Point defects in crystals that contain germanium: distance to the site's neighbours and change in volume per atom

The table below lists the distance to the site's neighbours and change in volume per atom of 20 point defects in crystals that contain germanium, as calculated with r2SCAN+rVV10 in the unnamed plane-wave code.

```
crystal	crystal structure	defect	mean distance to neighbours (Å)	change in volume (%)
Ge3N4	P6_3/m	Au-doped, cell of 42 atoms	2.0756	0.2
PdGeS3	C2/m	Si-doped, cell of 30 atoms	2.1429	-0.5
La2MgGeO6	R-3	Bi-doped, cell of 70 atoms	2.1430	3.0
Si2Ge3SnN8	Pm	S-doped, cell of 28 atoms	2.2829	4.4
Ge	P4_32_12	Ni-doped, cell of 48 atoms	2.3389	-0.8
GeSb2Se4	R3m	Ga-doped, cell of 28 atoms	2.3926	1.0
CdGeAs2	I-42d	Zn-doped, cell of 40 atoms	2.4836	-1.1
CoNiGe2	Pmc2_1	25% Li	2.5841	1.5
GeS	Pnma	25% Si	2.5957	-10.1
SiGe7	Pmn2_1	Sb-doped, cell of 32 atoms	2.6312	2.5
GeSn	wurtzite	5.56% P	2.6319	0.2
Cr3Ge	Pm-3n	4.17% V	2.6466	0.4
Co2SiGe	P2_1	25% Sb	2.7040	6.0
NiRuSiGe	P2_1	25% Au	2.7339	3.0
GeSe	Pnma	Bi-doped, cell of 32 atoms	2.7949	0.8
GeBi4Te7	P-3m1	Cl-doped, cell of 36 atoms	3.0005	-0.1
Ge2SnPbSe4	Pm	6.25% Cl, +2.25% biaxial strain in the (001) plane	3.0043	-0.9
Ge3I5Br	P3m1	8.33% In	3.0845	0.7
Ge2Sb4Te7Se	Cm	Bi-doped, cell of 28 atoms	3.0989	0.6
GeAs2Te4	R-3m	25% Bi	3.1261	3.9
```

Of the crystals listed, Co2SiGe with 25% Sb has the largest change in volume per atom, 6.0 %, and GeS with 25% Si the smallest, -10.1 %. The change in volume per atom does not follow the distance to the site's neighbours in any evident way here. GeS with 25% Si (distance to the site's neighbours 2.5957 Å, change in volume per atom -10.1 %) and Sb-doped SiGe7 (distance to the site's neighbours 2.6312 Å, change in volume per atom 2.5 %) agree closely in the first property and differ clearly in the second.